What follows are the calculated ionisation energy, electron affinity and minimum direct gap of 8 films that contain cadmium. The method was LDA, and the program was SIESTA 5.4.2. These calculations start from structures relaxed with PBE.

```
crystal	crystal structure	film	ionisation energy (eV)	electron affinity (eV)	minimum direct gap (eV)
CdAs(001)	Pbca	8.2 Å	4.738	4.04	0.759
CdHgS2(11-20)	P3m1	8.4 Å	6.148	4.69	1.454
ZnCd4Te5(100)	Imm2	6.9 Å	5.413	3.84	1.571
Cd2HgTe2Se(010)	Imm2	4.6 Å	5.503	3.81	1.689
Zn4CdSe5(100)	I-4m2	6.2 Å	5.752	3.98	1.771
Zn3Cd2SeS4(11-20)	R3m	8.0 Å	6.331	4.27	2.063
Cd2SeS(11-20)	P3m1	4.3 Å	6.301	3.92	2.383
HfCdO3(001)	C2/m	14.1 Å	6.508	4.04	2.487
```

There is a clear tendency here. The ionisation energy is usually higher when the minimum direct gap is larger. Cd2HgTe2Se(010) and CdHgS2(11-20) break the pattern. The minimum direct gap of Cd2HgTe2Se(010), 1.689 eV, is larger than the 1.454 eV of CdHgS2(11-20). Even so, its ionisation energy is lower: 5.503 eV against 6.148 eV. At the top of the minimum direct gap scale sits HfCdO3(001), with 2.487 eV. At the bottom sits CdAs(001), with 0.759 eV.